### Volume per atom, lattice parameter c and band gap of crystals of space group P2_1/m that contain oxygen

The table lists the volume per atom, lattice parameter c and band gap of 6 crystals of space group P2_1/m that contain oxygen. All values were calculated with LDA in CP2K.

| crystal | volume per atom (Å³) | c (Å) | band gap (eV) |
|---|---|---|---|
| Ga4O3 | 12.74 | 9.80 | 0.000 |
| In4O3 | 16.35 | 11.06 | 0.000 |
| V2O5 | 10.80 | 6.95 | 1.403 |
| CdBiClO2 | 18.13 | 7.51 | 2.873 |
| Al4O3 | 11.91 | 9.05 | 0.000 |
| MoO3 | 11.85 | 6.94 | 1.292 |

Of all crystals in the table, In4O3 has the largest lattice parameter c, at 11.06 Å. The smallest lattice parameter c belongs to MoO3, at 6.94 Å. The band gap and the lattice parameter c tend to move in opposite directions. A larger band gap mostly comes with a smaller lattice parameter c. One exception is CdBiClO2 against MoO3. CdBiClO2 has the larger band gap (2.873 eV against 1.292 eV). Yet its lattice parameter c is larger: 7.51 Å against 6.94 Å. Keep in mind that LDA usually underestimates band gaps relative to measurement.